The values of minimum direct gaps below were calculated, not measured. They cover 11 crystals of space group P3m1 and were obtained with PBEsol in Elk 10.4.9. The geometries used here were relaxed with r2SCAN first. The mean atomic mass comes directly from the formula, not from the calculations.

| crystal | mean atomic mass (u) | minimum direct gap (eV) |
|---|---|---|
| BeCdHgSe3 | 93.15 | 0.146 |
| MgCdHgSe3 | 95.70 | 0.177 |
| Al2SbAs | 62.66 | 0.394 |
| Zn2TeSe | 84.33 | 0.423 |
| CdHgSnSe3 | 111.44 | 0.563 |
| Cd4SeS3 | 78.10 | 0.676 |
| MgZnHgS3 | 64.41 | 0.776 |
| AlInBN3 | 32.44 | 1.083 |
| GaAlP2 | 39.66 | 1.630 |
| Mg2TeSe | 63.80 | 1.694 |
| ScAlN2 | 24.99 | 3.145 |

As a tendency, a higher mean atomic mass goes with a smaller minimum direct gap. One exception involves Cd4SeS3 and Al2SbAs. Of the two, Cd4SeS3 has the higher mean atomic mass, 78.10 u to 62.66 u. Its minimum direct gap, at 0.676 eV, is larger than the 0.394 eV of Al2SbAs. Al2SbAs and Mg2TeSe have nearly the same mean atomic mass, 62.66 u and 63.80 u. Their minimum direct gap differs clearly: 0.394 eV against 1.694 eV.